The values in the following table, the Poisson's ratio, transverse speed of sound and density of 12 crystals of space group Cm, were obtained from PET-OMat-S calculations in UPET.

```
crystal         Poisson's ratio  transverse speed of sound (km/s)  density (g/cm³)
YSc4Al2N7                0.1924                             5.155             4.38
Sc5AlInN7                0.2258                             5.125             4.86
Si8Ge2SnC                0.2418                             3.851             3.46
Ga5InSb3P3               0.2459                             2.581             4.88
Ga3In3As4P2              0.2623                             2.517             4.93
Zn3Al3AsP2S3             0.2655                             3.417             3.37
Ga2In4As3P3              0.2663                             2.531             4.88
YSc2Ga2InN6              0.2857                             3.546             6.02
Ir3Te5Se                 0.2884                             2.048             9.99
Al2Co4SiGe3              0.2944                             3.251             6.65
IrRuW2O10                0.3002                             3.459             7.21
Sr2MgCd3Bi2Sb2           0.3053                             1.560             6.16
```

The highest density belongs to Ir3Te5Se (9.99 g/cm³) and the lowest to Zn3Al3AsP2S3 (3.37 g/cm³). Crystals with a higher Poisson's ratio tend to have a higher density as well.

Not every pair fits, however. Compared with Sc5AlInN7, Zn3Al3AsP2S3 has the higher Poisson's ratio, 0.2655 against 0.2258, and still its density of 3.37 g/cm³ is lower than the 4.86 g/cm³ of Sc5AlInN7. The mean density is 4.51 g/cm³ for the 4 crystals that contain phosphorus and 6.09 g/cm³ for those that do not. Although the Poisson's ratio of YSc2Ga2InN6 (0.2857) is close to that of Ir3Te5Se (0.2884), their densities differ clearly: 6.02 g/cm³ against 9.99 g/cm³. The calculations treat all candidates alike, but they do not show whether each can be made, and some of these crystals are purely hypothetical.